Elastic constant C33, longitudinal speed of sound and Debye temperature across crystals of three elements

The following table covers 12 crystals of three elements and gives their elastic constant C33, longitudinal speed of sound and Debye temperature as calculated with PET-OMat-S+D3(BJ) in UPET. We take the mean atomic mass from the formula. It is not a calculation result.

| crystal | C33 (GPa) | mean atomic mass (u) | longitudinal speed of sound (km/s) | elastic Debye temperature (K) |
|---|---|---|---|---|
| B4AsP3 (R3m) | 377.2 | 26.39 | 9.67 | 894.9 |
| Sc4InN5 (I4/m) | 372.9 | 36.47 | 8.56 | 749.9 |
| YScN2 (I4_1/amd) | 370.8 | 40.47 | 8.25 | 712.5 |
| Na2PdC2 (P-3m1) | 343.6 | 35.28 | 4.76 | 320.7 |
| YGaN2 (P-4m2) | 171.1 | 46.66 | 5.76 | 345.6 |
| Al6GaAs7 (I-4m2) | 107.4 | 54.00 | 5.64 | 371.3 |
| Zn4Te3Se (P3m1) | 101.7 | 90.41 | 3.79 | 220.0 |
| MgPbP2 (I-42d) | 69.2 | 73.36 | 4.08 | 229.7 |
| Mg2TeS (P3m1) | 65.0 | 52.07 | 4.40 | 222.5 |
| InAlSb2 (P-4m2) | 62.6 | 96.33 | 3.85 | 217.4 |
| LiInS2 (I-42d) | 59.1 | 46.47 | 4.30 | 261.4 |
| Mg2AsI (R3m) | 33.0 | 62.61 | 3.35 | 177.8 |

In general, where the Debye temperature is higher, the elastic constant C33 is higher too. Compare LiInS2 and Zn4Te3Se. The Debye temperature of LiInS2 is higher, 261.4 K against 220.0 K, yet its elastic constant C33 of 59.1 GPa is lower than the 101.7 GPa of Zn4Te3Se.